The density and mean nearest-neighbour distance in this table were calculated for 10 crystals that contain oxygen with PET-MAD-S 1.6+D3(BJ). The calculations were run in UPET.

\begin{tabular}{lrr}
\hline
crystal & density (g/cm³) & mean nearest-neighbour distance (Å) \\
\hline
Na2SrSnO4 (P-6m2) & 4.205 & 2.156 \\
SrTiO3 (Amm2) & 5.161 & 2.084 \\
H15C14SO (P-1) & 1.311 & 1.167 \\
CdCO3 (R-3c) & 5.028 & 1.486 \\
LuNbO4 (P-4m2) & 8.408 & 2.065 \\
ScZnGaO4 (R3m) & 5.184 & 1.960 \\
HfTi3O8 (Cm) & 4.988 & 1.874 \\
AlAsO4 (I-4) & 2.882 & 1.688 \\
AlGaO3 (R-3) & 5.335 & 1.874 \\
Mg2ZnO3 (C2/m) & 4.817 & 2.093 \\
\hline
\end{tabular}

The mean nearest-neighbour distance does not follow the density in any clear way here. At 8.408 g/cm³, the density of LuNbO4 is the highest listed here. The lowest value, 1.311 g/cm³, is that of H15C14SO.